Mean nearest-neighbour distance and density across a set of crystals of three elements

The table lists mean nearest-neighbour distance and density for 11 crystals of three elements, all calculated with PBEsol in VASP.

```
crystal   structure  mean nearest-neighbour distance (Å)  density (g/cm³)
MgTiN2         R-3m                                2.102            4.301
ZnGeAs2       P-4m2                                2.429            5.325
Ga5CuTe8      P-42m                                2.603            5.803
GeSnO4        I-4m2                                1.925            5.805
Sc4Mn7Al      P-3m1                                2.532            5.945
MnAlSn       P4/nmm                                2.623            6.587
Cd2Sn3O8       C2/m                                2.089            6.609
SrPtSi3        I4mm                                2.578            6.699
FeTeS        Pmn2_1                                2.329            7.189
Ir2Pb2O7      Fd-3m                                2.053           11.179
ZnInPt         Imma                                2.720           12.381
```

In this table the mean nearest-neighbour distance and the density show no clear relation. Looking at the density alone, the range runs from 4.301 g/cm³ for MgTiN2 to 12.381 g/cm³ for ZnInPt.